Table of band gaps for crystals of three elements

None of the numbers below were measured. The band gaps of these 9 crystals of three elements were calculated with HSE06+D3(BJ) in VASP 6.6.1. The structures themselves were not relaxed in these calculations. That step had been done earlier with PBEsol. The mean atomic mass is simply worked out from the formula, not calculated like the other properties.

| crystal | structure | mean atomic mass (u) | band gap (eV) |
|---|---|---|---|
| LaGaO3 | cubic perovskite | 51.33 | 4.765 |
| Ga4InP5 | I-4 | 54.86 | 2.352 |
| Na3AlP2 | Ibam | 26.32 | 2.223 |
| GaIn2P3 | I-4m2 | 65.38 | 1.738 |
| Cd4Te3Se | P3m1 | 113.93 | 1.256 |
| CdHgS2 | F-43m | 94.28 | 1.200 |
| AgSbSe2 | P3m1 | 96.89 | 0.731 |
| HgCdSe2 | P3m1 | 117.74 | 0.641 |
| InAu3S2 | Pmma | 128.31 | 0.000 |

LaGaO3 has the largest band gap in the table, at 4.765 eV, and InAu3S2 the smallest, at 0.000 eV. Look down the table and a trend appears: crystals whose mean atomic mass is higher usually have a band gap that is smaller. The trend does not hold for LaGaO3 and Na3AlP2. With 51.33 u against 26.32 u, LaGaO3 is the one whose mean atomic mass is higher, but its band gap is larger (4.765 eV against 2.223 eV). On average, the band gap is 2.952 eV for the 3 crystals that contain gallium and 1.008 eV for the others.